Tabulated are calculated ionisation energy, electron affinity and band gap (TPSS, VASP) for 8 films with (110) faces. Before these calculations, each structure was relaxed with PBEsol.

| crystal | crystal structure | film | ionisation energy (eV) | electron affinity (eV) | band gap (eV) |
|---|---|---|---|---|---|
| InAs(110) | zinc blende | 10.8 Å | 4.846 | 4.06 | 0.784 |
| RbH(110) | rock salt | 12.6 Å | 3.270 | 0.71 | 2.560 |
| Pb2SeS(110) | P4/mmm | 6.0 Å | 4.318 | 2.88 | 1.438 |
| In3As2P(110) | C222_1 | 11.4 Å | 4.919 | 3.84 | 1.079 |
| CsCl(110) | CsCl type | 5.8 Å | 5.513 | 0.85 | 4.662 |
| GeSnTeSe(110) | P4mm | 5.9 Å | 4.144 | 3.26 | 0.887 |
| AlSb(110) | zinc blende | 10.9 Å | 4.876 | 4.36 | 0.514 |
| Si3Ge2(110) | C2/m | 7.7 Å, H-capped | 4.882 | 3.34 | 1.544 |

A larger band gap tends to go with a smaller electron affinity. The trend does not hold for In3As2P(110) and GeSnTeSe(110): with a larger band gap (1.079 eV against 0.887 eV), In3As2P(110) has a larger electron affinity (3.84 eV against 3.26 eV).